Table of elastic constant C33 and volume per atom for crystals that contain lithium

For 13 crystals that contain lithium, the elastic constant C33 and volume per atom were calculated with PET-OMat-S using UPET, and the results are collected in the following table.

<table>
<tr><th>crystal</th><th>structure</th><th>C33 (GPa)</th><th>volume per atom (Å³)</th></tr>
<tr><td>Li2HgI4</td><td>P-42m</td><td>14.67</td><td>38.517</td></tr>
<tr><td>Li5InP</td><td>P4/mmm</td><td>26.61</td><td>17.798</td></tr>
<tr><td>CsLiBrCl</td><td>P4/nmm</td><td>31.12</td><td>32.390</td></tr>
<tr><td>Li2FeP2Te6</td><td>P312</td><td>31.38</td><td>26.694</td></tr>
<tr><td>NaLiAg2Se2</td><td>P4mm</td><td>57.47</td><td>20.887</td></tr>
<tr><td>BaLi2Se2</td><td>I4/mmm</td><td>63.58</td><td>23.460</td></tr>
<tr><td>Li2Zn</td><td>P6/mmm</td><td>82.23</td><td>15.246</td></tr>
<tr><td>Li4InAuGe2</td><td>R-3m</td><td>90.14</td><td>16.236</td></tr>
<tr><td>Li4CuAgAs2</td><td>R3m</td><td>135.66</td><td>14.572</td></tr>
<tr><td>Li6CoPb2</td><td>P-62m</td><td>148.35</td><td>18.749</td></tr>
<tr><td>LiMnBe3Au3</td><td>R3</td><td>208.25</td><td>13.418</td></tr>
<tr><td>LiAl2CuPd4</td><td>R-3m</td><td>236.12</td><td>13.840</td></tr>
<tr><td>Li2TaPO6</td><td>R-3</td><td>325.12</td><td>9.117</td></tr>
</table>

As a rule, though not without exceptions, the crystals whose elastic constant C33 is higher are those whose volume per atom is smaller. A case that does not fit is that of BaLi2Se2 and Li5InP. The elastic constant C33 is 63.58 GPa for BaLi2Se2 and 26.61 GPa for Li5InP, and the volume per atom is 23.460 Å³ and 17.798 Å³, so the crystal with the higher elastic constant C33 here has the larger volume per atom. The values of volume per atom span the interval between Li2TaPO6, at 9.117 Å³, and Li2HgI4, at 38.517 Å³.

It should be kept in mind that such calculations do not establish whether each of these crystals can be synthesized. Some are known only as theoretical structures.